## Computed density of states near the Fermi level, change in volume per atom and substitution energy in silicon-doped crystals

Here you find 12 silicon-doped crystals with their density of states near the Fermi level, change in volume per atom and substitution energy, all calculated with r2SCAN using the unnamed code.

| crystal | crystal structure | defect | DOS within 0.4 eV of the Fermi level (states/eV per atom) | change in volume (%) | substitution energy (eV) |
|---|---|---|---|---|---|
| Cr23C6 | Fm-3m | Si-doped, cell of 29 atoms | 0.8 | 3.8 | 1.851 |
| HfTa2C3 | Immm | Si-doped, −1.5% biaxial strain in the (001) plane, cell of 30 atoms | 0.3 | 1.8 | 4.813 |
| Co2NiS4 | I4_1/amd | Si-doped, cell of 28 atoms | 0.5 | 1.3 | -0.268 |
| AlGaInBSb4 | Cm | Si-doped, cell of 32 atoms | 0.1 | 0.1 | 1.218 |
| Th4AsP3 | Im-3m | Si-doped, cell of 32 atoms | 0.7 | 0.0 | 1.817 |
| Zr5Ge3 | P6_3/mcm | Si-doped, cell of 32 atoms | 0.5 | -0.2 | 0.007 |
| Al3Cu2 | P-3m1 | Si-doped, cell of 30 atoms | 0.2 | -0.3 | 1.054 |
| Rh | fcc | Si-doped, cell of 27 atoms | 1.3 | -0.5 | -1.409 |
| Ti4Co7Ge6 | Im-3m | Si-doped, cell of 34 atoms | 0.7 | -0.5 | -0.677 |
| ThRu2Ge2 | I4/mmm | Si-doped, cell of 25 atoms | 0.4 | -0.5 | -0.655 |
| Fe2CoGe | F-43m | Si-doped, cell of 32 atoms | 0.6 | -0.8 | -0.846 |
| Ti2AlN | P6_3/mmc | Si-doped, cell of 32 atoms | 0.4 | -1.0 | -0.074 |

The change in volume per atom ranges from -1.0 % for Si-doped Ti2AlN up to 3.8 % for Si-doped Cr23C6. Crystals with a higher substitution energy mostly have a larger change in volume per atom as well. There are exceptions, such as Si-doped Al3Cu2 and Si-doped Co2NiS4: Si-doped Al3Cu2 has the higher substitution energy (1.054 eV against -0.268 eV), yet its change in volume per atom is smaller (-0.3 % against 1.3 %). Si-doped Ti2AlN and Si-doped Rh likewise go against the trend. I get -0.074 eV and -1.409 eV for the substitution energy of Si-doped Ti2AlN and Si-doped Rh, so Si-doped Ti2AlN has the higher substitution energy. Its change in volume per atom, however, is smaller: -1.0 % for Si-doped Ti2AlN and -0.5 % for Si-doped Rh. I find Si-doped Cr23C6 and Si-doped Th4AsP3 nearly matched in substitution energy (1.851 eV, 1.817 eV), while their change in volume per atom values (3.8 %, 0.0 %) are clearly different.

For the defect energies, the defects are neutral and any atom added or removed is exchanged with its pure element.